### Calculated values of defect formation energy and maximum gap near the Fermi level for cadmium vacancies in crystals that contain sulfur

The table below gives the defect formation energy and maximum gap near the Fermi level for 19 cadmium vacancies in crystals that contain sulfur. All values were obtained from r2SCAN calculations carried out in VASP.

| crystal | crystal structure | defect | defect formation energy (eV) | max. gap near the Fermi level (eV) |
|---|---|---|---|---|
| Zn4Cd2Te3S3 | Cm | Cd vacancy (next to 2 S and 2 Te), cell of 35 atoms | 2.114 | 1.079 |
| ZnCd2SeS2 | I-4m2 | Cd vacancy, cell of 29 atoms | 3.481 | 1.254 |
| Cd3SeS2 | Imm2 | Cd vacancy (next to 2 S and 2 Se), cell of 29 atoms | 3.801 | 1.341 |
| MgCdS2 | P3m1 | Cd vacancy, cell of 35 atoms | 4.738 | 2.361 |
| MgCd2S3 | P3m1 | Cd vacancy (site 1 of 2), cell of 23 atoms | 4.590 | 1.812 |
| Zn2Cd5Se6S | R3m | Cd vacancy (site 5 of 5), cell of 41 atoms | 3.660 | 0.964 |
| Cd4Se3S | P3m1 | Cd vacancy (site 3 of 4), cell of 31 atoms | 3.778 | 1.218 |
| Cd5Te4S | R3m | Cd vacancy (site 2 of 5), cell of 29 atoms | 3.182 | 1.337 |
| Cd5HgS6 | P3m1 | Cd vacancy (site 3 of 5), cell of 35 atoms | 4.410 | 1.136 |
| Cd4Hg2Se5S | Cm | Cd vacancy (site 3 of 4), cell of 35 atoms | 3.597 | 0.639 |
| Cd2SeS | P3m1 | Cd vacancy (next to 3 S and 1 Se), cell of 31 atoms | 4.317 | 1.415 |
| Zn2CdSeS2 | I-4m2 | Cd vacancy, cell of 29 atoms | 4.099 | 1.975 |
| Cd4SeS3 | P3m1 | Cd vacancy (site 3 of 4), cell of 31 atoms | 4.313 | 1.498 |
| MgCd3Se2S2 | Cmm2 | Cd vacancy (site 2 of 2), cell of 31 atoms | 4.313 | 1.613 |
| Cd6TeSe2S3 | Cm | Cd vacancy (site 6 of 6), cell of 35 atoms | 3.868 | 1.271 |
| Cd3TeSeS | P3m1 | Cd vacancy (next to 3 S and 1 Se), cell of 23 atoms | 3.549 | 1.203 |
| MgCd5S6 | P3m1 | Cd vacancy (site 5 of 5), cell of 47 atoms | 4.727 | 1.813 |
| Cd4Hg2Se3S3 | Cm | Cd vacancy (site 4 of 4), cell of 23 atoms | 3.888 | 0.792 |
| ZnCd3Te2S2 | Cmm2 | Cd vacancy (site 1 of 2), cell of 31 atoms | 2.647 | 0.734 |

A higher defect formation energy is, for most of the crystals, accompanied by a larger maximum gap near the Fermi level. Comparing the Cd vacancy in Cd4Hg2Se3S3 and the Cd vacancy in Cd5Te4S shows a deviation from this behaviour, since the Cd vacancy in Cd4Hg2Se3S3 combines a higher defect formation energy (3.888 eV against 3.182 eV) with a maximum gap near the Fermi level that is smaller (0.792 eV against 1.337 eV). Values of the defect formation energy span the interval between 2.114 eV, found for the Cd vacancy in Zn4Cd2Te3S3, and 4.738 eV, found for the Cd vacancy in MgCdS2. The mean defect formation energy is 3.072 eV among the 5 crystals that contain tellurium and 4.122 eV among the remaining ones. All defects considered are neutral, with energies given for atoms exchanged with the pure elements.